For this table I ran VASP 6.6.1 with PBEsol on 6 crystals of space group P42_12 that contain oxygen and took their band gap and lattice parameter c from the output. Unlike the other columns, the mean atomic mass needs no calculation. The formula determines it.

| crystal | band gap (eV) | mean atomic mass (u) | c (Å) |
|---|---|---|---|
| CrMoO6 | 0.00 | 30.5 | 8.8142 |
| ReMoO6 | 0.00 | 47.3 | 7.6020 |
| CrWO6 | 0.00 | 41.5 | 8.3875 |
| MoSO6 | 0.33 | 28.0 | 9.5166 |
| WMoO6 | 0.46 | 47.0 | 7.9399 |
| WSO6 | 0.56 | 39.0 | 9.4374 |

Where the mean atomic mass is higher, the lattice parameter c is mostly smaller. I'd point out WSO6 and CrMoO6 as a counterexample. WSO6 has a mean atomic mass of 39.0 u and CrMoO6 one of 30.5 u, while their lattice parameters c are 9.4374 Å and 8.8142 Å, so the lattice parameter c of WSO6 is larger. Band gaps calculated with PBEsol are usually smaller than measured ones.